**Results: density and effective hole mass of crystals that contain molybdenum**

The table below lists the density and effective hole mass of 8 crystals that contain molybdenum, as calculated with LDA in GPAW. The column of mean atomic mass is given for reference and follows from the formula alone. With LDA, slightly smaller volumes than measured are typically obtained, which leads to slightly high densities.

| crystal | structure | density (g/cm³) | mean atomic mass (u) | hole mass (mₑ) |
|---|---|---|---|---|
| WMoTeS3 | P3m1 | 7.534 | 84 | 0.88 |
| MoSe2 | R3m | 7.289 | 85 | 0.91 |
| MoTeSe | R3m | 7.827 | 101 | 1.11 |
| WMoSe2S2 | P-6m2 | 7.658 | 84 | 0.76 |
| MoSeS | P-3m1 | 6.333 | 69 | 0.79 |
| MoPbO4 | I4_1/a | 7.286 | 61 | 1.22 |
| BaMo2PbO8 | I-4 | 6.207 | 55 | 2.03 |
| WMoTe2S2 | Cm | 7.892 | 100 | 1.54 |

The effective hole masses and mean atomic masses in the table show no consistent connection. The smallest effective hole mass was calculated for WMoSe2S2, 0.76 mₑ, whereas BaMo2PbO8 reaches the largest effective hole mass in the set, 2.03 mₑ. A mean effective hole mass of 0.89 mₑ is obtained for the 4 crystals that contain selenium, compared with 1.42 mₑ for the others.